Calculated with PBE+D3(BJ) in GPAW, the distance to the site's neighbours and change in volume per atom of 13 point defects in crystals that contain tellurium are collected in the table below.

\begin{tabular}{lrrrr}
\hline
crystal & crystal structure & defect & mean distance to neighbours (Å) & change in volume (\%) \\
\hline
BiSbTe3 & R-3m & P-doped, cell of 30 atoms & 2.658 & -2.346 \\
TiSnTeS3 & P3m1 & 8.33\% P, −0.5\% biaxial strain in the (0001) plane & 2.552 & -0.973 \\
Al4TeSeS2 & P3m1 & P-doped, +1.5\% biaxial strain in the (0001) plane, cell of 32 atoms & 2.348 & -1.714 \\
As2Te3 & C2/m & P-doped, cell of 30 atoms & 2.765 & -2.228 \\
HfTe2 & CdI2 type & V-doped, cell of 27 atoms & 2.780 & -1.569 \\
ZrTiTe2Se2 & Pm & As-doped, cell of 24 atoms & 2.556 & -0.839 \\
PtTe & R-3m & 12.5\% Sb & 2.609 & -0.184 \\
Pt2Te2SeS & Pm & 25\% As & 2.559 & 0.539 \\
MoTeS & P-3m1 & 8.33\% Re & 2.682 & -0.492 \\
Ga2In2TeSe3 & P3m1 & Pb-doped, cell of 32 atoms & 2.797 & 1.080 \\
BiSbTe2Se & Pm & 25\% P & 2.714 & -6.993 \\
BiTe & P-3m1 & In-doped, cell of 36 atoms & 3.069 & -0.662 \\
VMoTe2S2 & P-6m2 & 25\% Cl & 2.586 & 1.769 \\
\hline
\end{tabular}

Of all entries, In-doped BiTe has the largest distance to the site's neighbours at 3.069 Å, while P-doped Al4TeSeS2 has the smallest at 2.348 Å. Across these crystals, distance to the site's neighbours shows no clear dependence on change in volume per atom.